**Films with (111) faces: work function, surface energy and density of states near the Fermi level**

This table gathers the work function, surface energy and density of states near the Fermi level of 16 films with (111) faces, all computed at the PBEsol level with SIESTA.

```
crystal     crystal structure    film  work function (eV)  surface energy (J/m²)  DOS within 0.2 eV of the Fermi level (states/eV per atom)
Mo(111)                   bcc   8.1 Å                 3.7                   3.55                                                       0.72
Fe3Ni(111)         Cu3Au type   6.0 Å                 4.8                   2.85                                                       1.13
MnNi3(111)         Cu3Au type   4.0 Å                 4.6                   2.79                                                       1.18
Nb(111)                   bcc   6.6 Å                 3.2                   2.77                                                       0.96
FeNi3(111)         Cu3Au type   8.1 Å                 4.9                   2.77                                                       0.82
Co(111)                   fcc  14.0 Å                 5.0                   2.76                                                       1.08
MnPt3(111)         Cu3Au type   6.7 Å                 5.3                   2.28                                                       1.08
TiPt3(111)         Cu3Au type   4.5 Å                 5.3                   2.24                                                       1.11
ZnPt3(111)         Cu3Au type  11.2 Å                 5.3                   1.93                                                       0.88
FePd3(111)         Cu3Au type   6.6 Å                 5.0                   1.92                                                       0.89
Zr3Cd(111)         Cu3Au type   7.6 Å                 3.6                   1.88                                                       1.49
CdPt3(111)         Cu3Au type   4.6 Å                 5.1                   1.79                                                       1.16
Sc3Sn(111)         Cu3Au type   5.1 Å                 3.2                   1.29                                                       1.56
Au(111)                   fcc  11.8 Å                 5.4                   1.23                                                       0.29
Al3Cu(111)         Cu3Au type   4.5 Å                 4.1                   1.08                                                       0.67
Sn(111)                   fcc   5.6 Å                 4.0                   0.37                                                       0.39
```

In this table, the work function and the density of states near the Fermi level show no clear relation to each other. For the 4 members of the table that contain platinum, the mean work function comes to 5.2 eV. The other crystals reach a mean of 4.3 eV.